### A table of band gap, mean nearest-neighbour distance and effective hole mass for crystals that contain magnesium

Here we look at 15 crystals that contain magnesium. Their band gap, mean nearest-neighbour distance and effective hole mass, as listed below, are results of calculations with PBE, performed in CP2K.

```
crystal     structure  band gap (eV)  mean nearest-neighbour distance (Å)  hole mass (mₑ)
MgSiO3           C2/c            4.5                               1.7129           3.695
MgP2O6       P4_2/mnm            2.0                               1.7528           1.782
MgTiO3            R3c            3.4                               1.9019           2.066
MgTi2GeO6          R3            1.8                               1.9450           6.297
MgSn5O6            Cm            1.3                               2.1654           1.110
MgPb2F6         P-3m1            4.5                               2.3240           4.444
CaMg2CdS4          Cm            2.3                               2.5284           1.595
Mg3Zn2S5         Immm            1.2                               2.5709           0.723
MgHfAs2         I-42d            1.2                               2.6162           1.330
MgCd7Se8         P3m1            0.6                               2.6791           0.240
MgCd5Te5Se         Cm            0.8                               2.7881           0.204
Mg2PbSe2S       P-3m1            1.1                               2.8059           0.375
BaMgS2           R-3m            2.0                               2.8433           0.468
MgPb3Se4         R-3m            0.4                               3.0079           0.153
MgSnPb4Te6      P-3m1            0.5                               3.2107           0.106
```

The table suggests an inverse connection between mean nearest-neighbour distance and effective hole mass. Crystals with a larger mean nearest-neighbour distance usually show a smaller effective hole mass. The trend does not hold for MgPb2F6 and MgP2O6. Although the mean nearest-neighbour distance of MgPb2F6 is larger (2.3240 Å compared with 1.7528 Å), its effective hole mass of 4.444 mₑ is larger than the 1.782 mₑ of MgP2O6. Among these crystals, the mean nearest-neighbour distance is largest for MgSnPb4Te6 and smallest for MgSiO3, with values of 3.2107 Å and 1.7129 Å respectively.